The table contains 9 point defects in crystals that contain phosphorus. For each crystal it shows the maximum gap near the Fermi level and substitution energy, calculated with r2SCAN in GPAW 26.7.0.

| crystal | crystal structure | defect | max. gap near the Fermi level (eV) | substitution energy (eV) |
|---|---|---|---|---|
| Al3InP4 | P-4m2 | Pb-doped, cell of 32 atoms | 1.1 | 1.86 |
| SrZn2P2 | P-3m1 | Al-doped, cell of 30 atoms | 1.0 | 0.37 |
| AlInAsP | Pm | Pb-doped, cell of 24 atoms | 0.4 | 1.69 |
| B6AsP5 | Cm | S-doped, cell of 24 atoms | 1.2 | 1.86 |
| Al7As5P2 | R3m | Sn-doped, cell of 42 atoms | 1.4 | 2.20 |
| Al4SbP3 | Cm | Ge-doped, cell of 32 atoms | 0.9 | 2.19 |
| Al2AsP | R3m | In-doped, cell of 28 atoms | 1.8 | 0.61 |
| BaCuSi2P3 | P2_1/m | La-doped, cell of 42 atoms | 0.5 | 0.91 |
| In2AsP | R3m | Ge-doped, cell of 28 atoms | 0.3 | 1.50 |

Knowing the substitution energy of a crystal in this table does not tell us much about its maximum gap near the Fermi level. Split the table in two groups. The 3 crystals that contain indium have a mean maximum gap near the Fermi level of 0.6 eV, and all others have a mean of 1.1 eV.